Work function, net spin moment per atom and density of states near the Fermi level of films with (110) faces, calculated values

Here are the work function, net spin moment per atom and density of states near the Fermi level of 10 films with (110) faces. None of these values is taken from experiment: each comes from my own PBEsol calculation in GPAW.

| crystal | crystal structure | film | work function (eV) | net moment per atom (μB) | DOS within 0.2 eV of the Fermi level (states/eV per atom) |
|---|---|---|---|---|---|
| Co5Ir2(110) | – | 9 Å, Ir at the surface | 5.24 | 1.2 | 1.352 |
| Co2Pd(110) | I4/mmm | 5.5 Å | 4.95 | 1.4 | 1.092 |
| CoSi(110) | CsCl type | 11.7 Å | 4.92 | 0.2 | 0.625 |
| CoNi(110) | P4/mmm | 8.6 Å | 4.91 | 1.2 | 1.290 |
| CoSi2(110) | P4/mmm | 5.7 Å | 4.86 | 0.0 | 0.364 |
| Al2CoAg(110) | P4/mmm | 8.1 Å | 4.79 | 0.0 | 0.491 |
| V2MnCo(110) | P4/mmm | 8.1 Å | 4.72 | 0.1 | 0.917 |
| HfGaCo2(110) | – | 9 Å, Ga at the surface | 4.66 | 0.3 | 0.737 |
| FeCu(110) | P4/mmm | 8.7 Å | 4.57 | 1.4 | 0.908 |
| FeRu2Pb(110) | Heusler | 11.0 Å | 4.49 | 1.0 | 1.016 |

In most cases, the crystal with the higher density of states near the Fermi level also has the larger net spin moment per atom. I note an exception in Co5Ir2(110) and Co2Pd(110): Co5Ir2(110) has the higher density of states near the Fermi level (1.352 states/eV per atom, against 1.092 states/eV per atom for Co2Pd(110)), while its net spin moment per atom of 1.2 μB is smaller than the 1.4 μB of Co2Pd(110).